On the maximum zone-centre phonon frequency without LO shift, mean nearest-neighbour distance and density of crystals of space group R-3m

The table lists the maximum zone-centre phonon frequency without LO shift, mean nearest-neighbour distance and density of 13 crystals of space group R-3m, calculated with PET-MAD-S 1.6 in UPET.

```
crystal,"max. phonon at Γ, no LO shift (cm⁻¹)",mean nearest-neighbour distance (Å),density (g/cm³)
Pb6As3P,135.85,2.954,7.49
SnPbSe2,136.31,3.042,7.03
Ac4LiHgGe2,253.04,3.362,8.62
AlPd3Pb2,266.20,2.749,11.13
Ge3N2,550.61,2.178,6.37
Li4AuF5,593.42,2.062,5.72
InBN2,602.07,2.015,6.99
Li4AgF5,610.68,2.060,4.16
Nb2SiC,615.37,2.322,6.67
Li4CuF5,615.66,2.024,3.60
Zr2V2C3N,707.25,2.193,6.38
TiZnH6,1320.13,1.593,3.95
HfTiH4,1376.84,1.952,8.00
```

A higher maximum zone-centre phonon frequency without LO shift is, for the most part, accompanied by a smaller mean nearest-neighbour distance. Compare Zr2V2C3N and InBN2: the first has the higher maximum zone-centre phonon frequency without LO shift, 707.25 cm⁻¹ against 602.07 cm⁻¹, but its mean nearest-neighbour distance is larger, 2.193 Å against 2.015 Å. The series Li4CuF5 615.66 cm⁻¹, Li4AgF5 610.68 cm⁻¹, Li4AuF5 593.42 cm⁻¹ replaces one element by the next one down its group, and each replacement lowers the maximum zone-centre phonon frequency without LO shift.